Calculated lattice parameter a, elastic constant C12 and density of states near the Fermi level of crystals with the Heusler structure that contain antimony

This table holds the lattice parameter a, elastic constant C12 and density of states near the Fermi level for 9 crystals with the Heusler structure that contain antimony. None of it is measured: the numbers were computed with PBEsol, using VASP. The mean atomic mass is not a calculated result. It follows directly from the formula.

```
crystal   a (Å)  C12 (GPa)  DOS within 0.2 eV of the Fermi level (states/eV per atom)  mean atomic mass (u)
Ca2HgSb  7.5533         36                                                      0.749                100.63
Li2CuSb  6.2500         58                                                      0.322                 49.80
NaAg2Sb  6.8372         62                                                      0.139                 90.12
NaAu2Sb  6.8117         79                                                      0.320                134.67
MgNi2Sb  6.0973        112                                                      0.417                 65.86
InNi2Sb  6.3026        113                                                      0.524                 88.49
MnPd2Sb  6.3661        147                                                      0.436                 97.38
MnNi2Sb  5.9690        162                                                      0.545                 73.52
FeNi2Sb  5.9225        169                                                      1.162                 73.75
```

The elastic constant C12 ranges from 36 GPa for Ca2HgSb up to 169 GPa for FeNi2Sb. The elastic constant C12 and the lattice parameter a mostly move in opposite directions here, with a few crystals out of step. For NaAu2Sb and Li2CuSb the rule breaks down. The elastic constant C12 is 79 GPa for NaAu2Sb and 58 GPa for Li2CuSb, while the lattice parameter a is 6.8117 Å for NaAu2Sb and 6.2500 Å for Li2CuSb, so the lattice parameter a of NaAu2Sb is larger. For the 4 entries that contain nickel, the mean elastic constant C12 comes to 139 GPa. For all other entries it is 76 GPa.